The values in this table are degree of spin polarisation near the Fermi level, elastic constant C11 and net spin moment per atom for 7 crystals of four elements, calculated in the unnamed plane-wave code at the PBEsol level.

```
crystal    structure  degree of spin polarisation (%)  C11 (GPa)  net moment per atom (μB)
TiAl5AgMo     P4/mmm                              3.0     207.79                     0.078
CaCoNiSn2      I-4m2                              7.4     110.39                     0.190
Ba2MnFeO6     P4/mmm                             50.0     263.13                     0.668
MnCoRuSi       F-43m                             98.4     359.25                     1.000
TiFePb2O6     P4/mmm                             52.3     266.36                     0.336
Gd4BiSbO4     P4/mmm                              8.6     135.76                     2.789
LaCrSbO       P4/nmm                             30.6     146.58                     0.624
```

MnCoRuSi has the highest elastic constant C11, at 359.25 GPa, while CaCoNiSn2 has the lowest, at 110.39 GPa. If you compare elastic constants C11 and degrees of spin polarisation near the Fermi level, the crystals with the higher elastic constants C11 mostly also have the higher degrees of spin polarisation near the Fermi level. An example that does not fit is TiAl5AgMo against Gd4BiSbO4: 207.79 GPa against 135.76 GPa in elastic constant C11, but 3.0 % against 8.6 % in degree of spin polarisation near the Fermi level, so the degree of spin polarisation near the Fermi level of TiAl5AgMo is lower.